Fermi velocity, minimum optical phonon frequency and mean nearest-neighbour distance in crystals of space group P4/mmm, computed values

Below are 10 crystals of space group P4/mmm. We calculated their Fermi velocity, minimum optical phonon frequency and mean nearest-neighbour distance with LDA, using CP2K.

| crystal | mean Fermi velocity (×10⁵ m/s) | min. optical phonon at Γ (cm⁻¹) | mean nearest-neighbour distance (Å) |
|---|---|---|---|
| InSnTe2 | 6.173 | 34.9 | 3.0900 |
| TeSe3 | 12.823 | 63.4 | 2.8645 |
| MnGa | 5.371 | 197.6 | 2.5781 |
| TiInP2 | 5.371 | -79.9 | 2.5561 |
| TiVGe2 | 2.581 | 88.4 | 2.4906 |
| TiVSi2 | 2.925 | 115.2 | 2.4420 |
| NiCu | 3.082 | 199.5 | 2.4355 |
| Al2CoNi | 3.943 | 193.4 | 2.4251 |
| TiVB2 | 5.985 | 248.1 | 2.1583 |
| ScTiN2 | 6.826 | 291.2 | 2.1393 |

In this table, Fermi velocity and mean nearest-neighbour distance show no clear relation. The Fermi velocity is highest for TeSe3 (12.823 ×10⁵ m/s) and lowest for TiVGe2 (2.581 ×10⁵ m/s).

Negative entries in the phonon table are imaginary frequencies. If one appears, the structure is not stable as given.